**Results: effective hole mass and minimum direct gap of crystals of three elements**

The values of effective hole mass and minimum direct gap shown here for 14 crystals of three elements come from PW91 calculations carried out in FLEUR. The geometries used here come from an earlier relaxation with PBEsol.

| crystal | hole mass (mₑ) | minimum direct gap (eV) |
|---|---|---|
| YAlN2 (P4/mmm) | 0.236 | 0.526 |
| InBN2 (P3m1) | 0.391 | 0.840 |
| InBN2 (P-4m2) | 0.318 | 0.853 |
| InAlN2 (P3m1) | 0.424 | 1.003 |
| YInN2 (P-3m1) | 0.454 | 1.075 |
| MgAg6Cl8 (Fm-3m) | 0.694 | 1.144 |
| InAlN2 (P-4m2) | 0.355 | 1.172 |
| ScAgS2 (R-3m) | 0.319 | 1.626 |
| ZrPtGe (half-Heusler) | 0.390 | 1.876 |
| ZrSnO4 (Cmmm) | 1.620 | 2.217 |
| MgAl2C2 (P-3m1) | 0.617 | 2.985 |
| AlBiO3 (R3c) | 1.557 | 3.081 |
| KTlCl2 (P-3m1) | 1.231 | 3.688 |
| K2BrCl (P4/mmm) | 1.382 | 4.848 |

The minimum direct gap is largest for K2BrCl and smallest for YAlN2, at 4.848 eV and 0.526 eV respectively. On the whole, crystals with a larger minimum direct gap also have a larger effective hole mass, though the trend is not strict.

This does not hold for ScAgS2 and InAlN2 (P3m1). The minimum direct gap of ScAgS2 is larger (1.626 eV against 1.003 eV), but its effective hole mass of 0.319 mₑ is smaller than the 0.424 mₑ of InAlN2 (P3m1). The mean minimum direct gap is 0.911 eV for the 6 crystals that contain nitrogen and 2.683 eV for all the others.